The table lists 10 films with (001) faces with their mean nearest-neighbour distance, work function and surface energy, calculated with r2SCAN+SOC in the unnamed plane-wave code.

```
crystal        crystal structure    film  mean nearest-neighbour distance (Å)  work function (eV)  surface energy (J/m²)
ThB12(001)                 Fm-3m   7.6 Å                                1.763                 5.0                    3.7
Ta4NbC4(001)                I4/m   6.7 Å                                2.135                 3.5                    1.9
HfTa2C3(001)              I4/mmm  20.2 Å                                2.201                 3.5                    1.8
ZrN(001)               rock salt   4.6 Å                                2.218                 2.6                    1.6
CaRu4Sn6(001)              I-42m  14.7 Å                                2.671                 4.7                    1.5
Pt(001)                      fcc   5.9 Å                                2.741                 5.6                    2.1
Pd(001)                      fcc   9.7 Å                                2.749                 5.1                    1.7
Nb(001)                      bcc   8.2 Å                                2.755                 3.5                    2.4
Nb2W(001)                 I4/mmm  14.6 Å                                2.760                 3.9                    2.6
InTe(001)              rock salt   9.4 Å                                3.091                 4.4                    0.2
```

The highest surface energy in the table is found for ThB12(001) (3.7 J/m²), the lowest for InTe(001) (0.2 J/m²). The surface energy is of no clear help in judging the mean nearest-neighbour distance for these crystals.